**Crystals of space group R-3m, band gaps**

Here are 16 crystals of space group R-3m. Their band gaps were calculated with AM05 in Quantum ESPRESSO. The crystal structures used here were relaxed with r2SCAN first. Only the mean atomic mass is not a calculated value. It follows from the formula.

```
crystal     mean atomic mass (u)  band gap (eV)
MgCN2                      16.08           3.75
KCrS2                      38.80           0.98
AlAgO2                     41.71           1.41
GaAgO2                     52.40           0.62
ZrHfO4                     55.62           3.42
LaCuO2                     58.61           2.46
KICl2                      59.22           2.08
CoIrSi4                    60.58           0.00
CoPtSi4                    61.06           0.00
SrCu4As2                   70.24           0.00
RbICl2                     70.82           2.07
HfNbN2                     74.85           0.00
NaSn2As2                   82.05           0.00
Hf5Al2C3                   98.24           0.00
GaIn4Sb4As                109.10           0.00
TlBiS2                    119.37           0.45
```

- SrCu4As2 and RbICl2 have nearly the same mean atomic mass (70.24 u, 70.82 u) but clearly different band gap: 0.00 eV vs 2.07 eV.
- Where the mean atomic mass is higher, the band gap is mostly smaller.
- Compare LaCuO2 and KCrS2: the mean atomic mass of LaCuO2 is higher (58.61 u against 38.80 u), while its band gap is larger (2.46 eV against 0.98 eV).
- Another exception is TlBiS2 against CoIrSi4. The mean atomic mass of TlBiS2 is higher, 119.37 u against 60.58 u, but its band gap of 0.45 eV is larger than the 0.00 eV of CoIrSi4.
- Mean band gap: 0.00 eV for the 3 crystals that contain arsenic, 1.33 eV for the others.